## Band gaps of crystals of space group R3m

We calculate the band gaps of 9 crystals of space group R3m with r2SCAN in VASP and collect the values in the table below. Before these calculations, PBE relaxes the crystal structures. The mean atomic mass is not a result of the calculations but follows from the formula.

<table>
<tr><th>crystal</th><th>band gap (eV)</th><th>mean atomic mass (u)</th></tr>
<tr><td>AlIn3As4</td><td>0.3</td><td>83.9</td></tr>
<tr><td>MgZn2Cd2S5</td><td>1.9</td><td>54.0</td></tr>
<tr><td>Cd5Te4S</td><td>0.7</td><td>110.5</td></tr>
<tr><td>YAlN2</td><td>2.2</td><td>36.0</td></tr>
<tr><td>Si4Ge</td><td>0.8</td><td>37.0</td></tr>
<tr><td>YbTlSeS</td><td>0.0</td><td>122.1</td></tr>
<tr><td>ScBN2</td><td>2.8</td><td>20.9</td></tr>
<tr><td>Zr2Hf3C2N3</td><td>0.0</td><td>78.4</td></tr>
<tr><td>Al3Ga4As4P3</td><td>1.4</td><td>53.7</td></tr>
</table>

The table shows a tendency for the band gap to decrease as the mean atomic mass increases. Compare MgZn2Cd2S5 with Si4Ge: MgZn2Cd2S5 has the higher mean atomic mass (54.0 u versus 37.0 u) but the larger band gap (1.9 eV versus 0.8 eV). Cd5Te4S and Zr2Hf3C2N3 also break the tendency: Cd5Te4S has the higher mean atomic mass (110.5 u against 78.4 u), yet its band gap is larger than that of Zr2Hf3C2N3 (0.7 eV against 0.0 eV).